### Films with (110) faces: work function and density of states near the Fermi level

This entry collects work function and density of states near the Fermi level for 6 films with (110) faces. None of the values is measured: I calculated all of them in GPAW 26.7.0 with revPBE. The structures used here had been relaxed beforehand with LDA, not with the method of the calculations themselves.

```
crystal         crystal structure                    film  work function (eV)  DOS within 0.2 eV of the Fermi level (states/eV per atom)
Mo(110)                       bcc                   4.4 Å                4.23                                                      1.043
AlRu(110)               CsCl type                   6.3 Å                4.60                                                      0.887
FeCo(110)               CsCl type                   7.8 Å                3.98                                                      0.727
MnGa(110)                       –  9 Å, Ga at the surface                4.33                                                      0.644
Mn5Ga3Pt2(110)                  –  9 Å, Pt at the surface                4.65                                                      0.633
Mn5Ga3Sn2(110)                  –  9 Å, Sn at the surface                3.91                                                      0.516
```

The largest work function in the table belongs to Mn5Ga3Pt2(110) (4.65 eV), the smallest to Mn5Ga3Sn2(110) (3.91 eV). Between density of states near the Fermi level and work function there is no evident link in these data.